PBE calculations performed in Quantum ESPRESSO provide the work function, mean nearest-neighbour distance and density of states near the Fermi level of the 10 films that contain hafnium collected here.

| crystal | crystal structure | film | work function (eV) | mean nearest-neighbour distance (Å) | DOS within 0.2 eV of the Fermi level (states/eV per atom) |
|---|---|---|---|---|---|
| Hf2NiRu(110) | P4/mmm | 6.8 Å | 4.1 | 2.70 | 0.76 |
| HfTaO4(11-20) | R-3m | 5.3 Å | 3.1 | 2.07 | 0.23 |
| Hf3N2(11-20) | R3m | 6.4 Å | 3.6 | 2.11 | 0.77 |
| HfCoNiSi2(100) | I-4m2 | 7.5 Å | 4.5 | 2.32 | 0.78 |
| ScHf3(0001) | – | 10 Å, Hf at the surface | 4.2 | 2.99 | 1.32 |
| Hf4N3(100) | I4/mmm | 9.1 Å | 2.9 | 2.21 | 0.60 |
| HfMoSi(001) | Pnma | 12.3 Å | 4.3 | 2.58 | 0.54 |
| ZrHf2C3(001) | Immm | 19.8 Å | 3.6 | 2.29 | 0.27 |
| HfCo2WSi2(010) | Pmc2_1 | 14.1 Å | 3.8 | 2.40 | 0.69 |
| HfTi4N5(001) | I4/m | 4.3 Å | 2.5 | 2.10 | 0.51 |

A larger work function is, for most entries, accompanied by a larger mean nearest-neighbour distance. One exception concerns HfCoNiSi2(100) and Hf2NiRu(110). The work function is larger for HfCoNiSi2(100) (4.5 eV) than for Hf2NiRu(110) (4.1 eV), whereas the mean nearest-neighbour distance is smaller for HfCoNiSi2(100) (2.32 Å) than for Hf2NiRu(110) (2.70 Å). Separating the 3 crystals that contain nitrogen from the others gives mean work functions of 3.0 eV and 3.9 eV, respectively. The work function ranges from 2.5 eV for HfTi4N5(001) to 4.5 eV for HfCoNiSi2(100).